This table holds 10 crystals of three elements. Each row gives the maximum zone-centre phonon frequency without LO shift and volume per atom, calculated with LDA in Quantum ESPRESSO.

| crystal | max. phonon at Γ, no LO shift (cm⁻¹) | volume per atom (Å³) |
|---|---|---|
| InBN2 (P3m1) | 1156.4 | 10.1 |
| YScN2 (P4/mmm) | 540.9 | 12.5 |
| CaCN2 (R-3m) | 2114.9 | 13.7 |
| MgZrO3 (Amm2) | 719.8 | 13.7 |
| SrZrO3 (Amm2) | 599.2 | 13.8 |
| MgNi3Si (Pm-3m) | 566.2 | 14.0 |
| AlCuAg (half-Heusler) | 252.7 | 16.0 |
| LiBr2F (P4/mmm) | 280.0 | 20.1 |
| BaZrS3 (cubic perovskite) | 354.2 | 24.1 |
| KMgSb (P4/nmm) | 269.1 | 29.4 |

The maximum zone-centre phonon frequency without LO shift of CaCN2 is 2114.9 cm⁻¹. This is the highest value here. The lowest value belongs to AlCuAg, at 252.7 cm⁻¹. The table shows a trend. The volume per atom is usually smaller in crystals whose maximum zone-centre phonon frequency without LO shift is higher. An exception is SrZrO3 against YScN2. Its maximum zone-centre phonon frequency without LO shift is higher (599.2 cm⁻¹ against 540.9 cm⁻¹), yet its volume per atom is larger (13.8 Å³ against 12.5 Å³). The 3 crystals that contain nitrogen have a mean maximum zone-centre phonon frequency without LO shift of 1270.7 cm⁻¹. The others have a mean of 434.5 cm⁻¹.